Below are the mean nearest-neighbour distance, surface energy and ionisation energy of 15 films that contain germanium. All values come from calculations with PBEsol in VASP.

| crystal | crystal structure | film | mean nearest-neighbour distance (Å) | surface energy (J/m²) | ionisation energy (eV) |
|---|---|---|---|---|---|
| SiGeO4(001) | P2_1/c | 4.7 Å | 1.6562 | 1.1 | 8.3 |
| Si2GeN4(010) | P2_1/m | 6.0 Å | 1.6916 | 2.5 | 6.2 |
| GeO2(001) | P4_12_12 | 10.8 Å | 1.7267 | 1.5 | 8.1 |
| Ge2SiN4(010) | P2_1/m | 4.5 Å | 1.7325 | 2.5 | 6.1 |
| Ge3N4(0001) | P6_3/m | 4.6 Å | 1.7862 | 2.2 | 6.1 |
| Al2Ga2GeO8(001) | C2/m | 7.6 Å | 1.8188 | 1.4 | 6.8 |
| MgGeO3(100) | C2/m | 6.2 Å | 1.8193 | 0.3 | 7.9 |
| GeSnO4(001) | P2_1/c | 5.1 Å | 1.8639 | 1.4 | 7.4 |
| HfGeO4(010) | Cmmm | 6.6 Å | 1.9038 | 1.0 | 7.5 |
| SnGeSiC(11-20) | R3m | 7.4 Å | 2.0480 | 1.2 | 4.6 |
| CdCu2GeSe4(100) | I-42m | 5.7 Å | 2.3294 | 0.7 | 5.2 |
| Li2GePbS4(100) | I-42m | 13.0 Å | 2.3651 | 0.4 | 6.2 |
| Ti2CoAuGe2(100) | Pmn2_1 | 7.6 Å | 2.4214 | 1.7 | 4.6 |
| GeSnS2(010) | Cm | 3.9 Å | 2.4885 | 0.2 | 4.9 |
| Ge2BiSbTe5(010) | Cm | 6.1 Å | 2.7600 | 0.2 | 4.5 |

Of the crystals in the table, SiGeO4(001) has the highest ionisation energy (8.3 eV) and Ge2BiSbTe5(010) has the lowest ionisation energy (4.5 eV). Crystals with a higher ionisation energy tend to have a smaller mean nearest-neighbour distance, though not without exception. Not every pair follows the tendency. HfGeO4(010) has the higher ionisation energy (7.5 eV, compared with 6.1 eV for Ge2SiN4(010)), yet its mean nearest-neighbour distance is larger (1.9038 Å, compared with 1.7325 Å). If we take only the 6 crystals that contain oxygen, the mean ionisation energy is 7.7 eV. The crystals outside this group give a mean of 5.4 eV. The ionisation energy of Ge3N4(0001) (6.1 eV) is close to that of Li2GePbS4(100) (6.2 eV). Their mean nearest-neighbour distance, however, differs clearly, at 1.7862 Å against 2.3651 Å.